The following table gives the density and volume per atom of 10 crystals that contain nitrogen, as calculated with PBE in VASP. Values of the mean atomic mass were taken from the chemical formula and did not come from the calculations. As is usual for PBE, volumes came out slightly large and densities therefore slightly low.

```json
[
  {"crystal": "Ca3Si2N", "structure": "P-4m2", "density (g/cm³)": 2.35, "mean atomic mass (u)": 31.74, "volume per atom (Å³)": 22.40},
  {"crystal": "Y2AsN", "structure": "R-3m", "density (g/cm³)": 5.76, "mean atomic mass (u)": 66.69, "volume per atom (Å³)": 19.22},
  {"crystal": "BiN", "structure": "Amm2", "density (g/cm³)": 10.76, "mean atomic mass (u)": 111.49, "volume per atom (Å³)": 17.21},
  {"crystal": "Zr2AlN3", "structure": "P6/mmm", "density (g/cm³)": 5.12, "mean atomic mass (u)": 41.91, "volume per atom (Å³)": 13.60},
  {"crystal": "Ga3PN2", "structure": "P6/mmm", "density (g/cm³)": 5.68, "mean atomic mass (u)": 44.69, "volume per atom (Å³)": 13.06},
  {"crystal": "HfSi2N2", "structure": "Fmmm", "density (g/cm³)": 7.37, "mean atomic mass (u)": 52.53, "volume per atom (Å³)": 11.83},
  {"crystal": "GaN", "structure": "P-3m1", "density (g/cm³)": 5.94, "mean atomic mass (u)": 41.87, "volume per atom (Å³)": 11.70},
  {"crystal": "GaAlN2", "structure": "Pmc2_1", "density (g/cm³)": 4.63, "mean atomic mass (u)": 31.18, "volume per atom (Å³)": 11.19},
  {"crystal": "Al2InN3", "structure": "P-62m", "density (g/cm³)": 5.35, "mean atomic mass (u)": 35.13, "volume per atom (Å³)": 10.91},
  {"crystal": "Si3C3N8", "structure": "P-6", "density (g/cm³)": 3.31, "mean atomic mass (u)": 16.60, "volume per atom (Å³)": 8.32}
]
```

The highest density in the table was found for BiN (10.76 g/cm³), the lowest for Ca3Si2N (2.35 g/cm³). A tendency was apparent for the mean atomic mass to be higher in crystals whose density was higher.

An exception to this tendency was GaN: its density was higher than that of Ga3PN2 (5.94 g/cm³ against 5.68 g/cm³), yet its mean atomic mass was lower (41.87 u against 44.69 u). The density difference between Ga3PN2 and GaN arose from the space per atom: the atoms of Ga3PN2 occupied 13.06 Å³ and those of GaN 11.70 Å³, which more than offset the greater mean atomic mass of Ga3PN2.